The table below lists the surface energy and mean nearest-neighbour distance of 10 films that contain europium. All values were calculated with MACE-MPA-0 in MACE.

| crystal | crystal structure | film | surface energy (J/m²) | mean nearest-neighbour distance (Å) |
|---|---|---|---|---|
| EuS(001) | rock salt | 11.7 Å | 0.5 | 2.896 |
| EuGdO2(11-20) | R3m | 5.7 Å | 0.6 | 2.222 |
| KEuAl2Au2(010) | Cm | 7.3 Å | 0.5 | 2.809 |
| CaEu(11-20) | WC type | 7.8 Å | 0.4 | 3.904 |
| EuGe2(11-20) | P6/mmm | 6.6 Å | 0.5 | 2.773 |
| EuPd2Si2(100) | I4/mmm | 4.2 Å | 1.0 | 2.550 |
| EuAl4(100) | I4/mmm | 4.3 Å | 1.0 | 2.784 |
| EuZn2P2(11-20) | P-3m1 | 8.0 Å | 0.8 | 2.537 |
| EuMg(110) | CsCl type | 11.3 Å | 0.5 | 3.464 |
| EuAl2GaAs(11-20) | P3m1 | 4.2 Å | 0.7 | 2.670 |

The crystal with the largest mean nearest-neighbour distance is CaEu(11-20) (3.904 Å), and the one with the smallest mean nearest-neighbour distance is EuGdO2(11-20) (2.222 Å). In this table, a higher surface energy mostly comes with a smaller mean nearest-neighbour distance. We should read this as a tendency, since not every pair of crystals follows it. We can see an exception when we compare EuAl4(100) with EuGdO2(11-20). EuAl4(100) has the higher surface energy (1.0 J/m² against 0.6 J/m²), and yet its mean nearest-neighbour distance of 2.784 Å is larger than the 2.222 Å of EuGdO2(11-20).